# Distance to the site's neighbours, substitution energy and change in volume per atom for a set of hafnium-doped crystals

Calculations with PET-OMat-S, carried out in UPET, give the distance to the site's neighbours, substitution energy and change in volume per atom of the 13 hafnium-doped crystals listed below.

| crystal | crystal structure | defect | mean distance to neighbours (Å) | substitution energy (eV) | change in volume (%) |
|---|---|---|---|---|---|
| Nb3Pt | Pm-3n | Hf-doped, cell of 32 atoms | 3.04 | -0.2 | 0.474 |
| NiSi2 | fluorite | Hf-doped, cell of 24 atoms | 2.62 | 2.3 | 5.451 |
| Sc5AlN6 | C2/m | Hf-doped, cell of 36 atoms | 2.21 | -0.4 | 0.180 |
| NbP | I4_1md | Hf-doped, cell of 36 atoms | 2.59 | -0.4 | 0.658 |
| TiS2 | Fd-3m | Hf-doped, cell of 48 atoms | 2.53 | -0.8 | 1.156 |
| TiNbSi2 | Immm | Hf-doped, cell of 32 atoms | 2.87 | 0.0 | 0.786 |
| CrH2 | fluorite | Hf-doped, cell of 24 atoms | 2.01 | -1.5 | 5.248 |
| TiTa3C4 | Pmmm | Hf-doped, cell of 32 atoms | 2.26 | -0.8 | 0.584 |
| Ti6Ni16Ge7 | Fm-3m | Hf-doped, cell of 29 atoms | 2.97 | -0.4 | 0.929 |
| Cs3La3Si2I4 | Cc | Hf-doped, cell of 24 atoms | 2.60 | 2.3 | -3.533 |
| BaNaP6 | Cm | Hf-doped, cell of 32 atoms | 2.65 | -0.3 | -0.028 |
| TiNbAl5Cu | P4/mmm | Hf-doped, cell of 32 atoms | 2.91 | 0.2 | 1.198 |
| ZrWN2 | P-6m2 | Hf-doped, cell of 32 atoms | 2.13 | -0.2 | -0.197 |

Comparing substitution energy with change in volume per atom across the table reveals no clear pattern. Hf-doped NiSi2 has the largest change in volume per atom in the table, 5.451 %, and Hf-doped Cs3La3Si2I4 the smallest change in volume per atom, -3.533 %.

Only neutral defects are treated. For their energies, atoms are exchanged with the pure elements.